The table below lists the maximum atomic spin moment and maximum gap near the Fermi level of 7 point defects in crystals that contain oxygen, all calculated with r2SCAN in GPAW.

```
crystal	crystal structure	defect	max. spin moment of an atom (μB)	max. gap near the Fermi level (eV)
TaInO4	P2/c	25% Zn	0.09	4.217
TiO2	P6_222	16.7% Br	0.40	3.425
InBO3	R-3c	In vacancy, cell of 39 atoms	0.21	3.319
YAsO4	I4_1/a	Hf-doped, cell of 24 atoms	0.25	1.941
MnAl2O4	spinel	Fe-doped, cell of 28 atoms	4.35	1.473
WMoO6	P4mm	F interstitial, cell of 33 atoms	0.55	0.956
RhBO3	R-3c	Ru-doped, cell of 40 atoms	0.80	0.766
```

Of all entries, Fe-doped MnAl2O4 has the largest maximum atomic spin moment at 4.35 μB, and TaInO4 with 25% Zn has the smallest maximum atomic spin moment at 0.09 μB. On the whole, maximum atomic spin moment and maximum gap near the Fermi level pull in opposite directions here: where the maximum atomic spin moment is larger, the maximum gap near the Fermi level is usually smaller. Exceptions exist. Take TiO2 with 16.7% Br: its maximum atomic spin moment, 0.40 μB, is larger than that of the In vacancy in InBO3, 0.21 μB. Yet its maximum gap near the Fermi level, 3.425 eV, is larger than that of the In vacancy in InBO3, 3.319 eV.